This memo reports the maximum zone-centre phonon frequency without LO shift, Debye temperature and longitudinal speed of sound of 7 crystals of four elements. All values were calculated with PBE using GPAW.

```
crystal           max. phonon at Γ, no LO shift (cm⁻¹)  elastic Debye temperature (K)  longitudinal speed of sound (km/s)
GeSnTeSe (R3m)                                  165.87                          208.2                                3.24
KAg2PS4 (I-42m)                                 498.22                          219.9                                3.86
NaScTeS (R3m)                                   286.40                          293.3                                4.43
Al2GaSbAs2 (Cm)                                 342.28                          323.0                                4.99
Li2AlGaGe2 (R3m)                                360.38                          422.8                                5.42
VW2Si4Ge2 (Fmmm)                                400.92                          558.9                                6.62
ScGaInN3 (P3m1)                                 607.39                          592.1                                7.12
```

The Debye temperature ranges from 208.2 K for GeSnTeSe to 592.1 K for ScGaInN3. Without exception, the crystals stand in the same order whether they are arranged by longitudinal speed of sound or by Debye temperature.